The table below lists band gap and electron affinity for 6 sheets that contain sulfur, all calculated with PBE+D3 in PySCF 2.15.1. Before these calculations, the crystal structures were relaxed with a different method, PBE+D3(BJ).

```
crystal                           form  band gap (eV)  electron affinity (eV)
GaS       turned 180°, S over a hollow          2.023                    3.84
Sb4Se3S3                      2 layers          0.908                    4.22
GaInSeS                       2 layers          1.141                    4.61
InS                           2 layers          1.356                    4.89
Sb2S3                         2 layers          0.522                    5.30
SnS2                          2 layers          1.437                    5.32
```

Of all entries, GaS has the largest band gap, at 2.023 eV, and Sb2S3 the smallest, at 0.522 eV. The band gap and the electron affinity appear to vary independently across this table.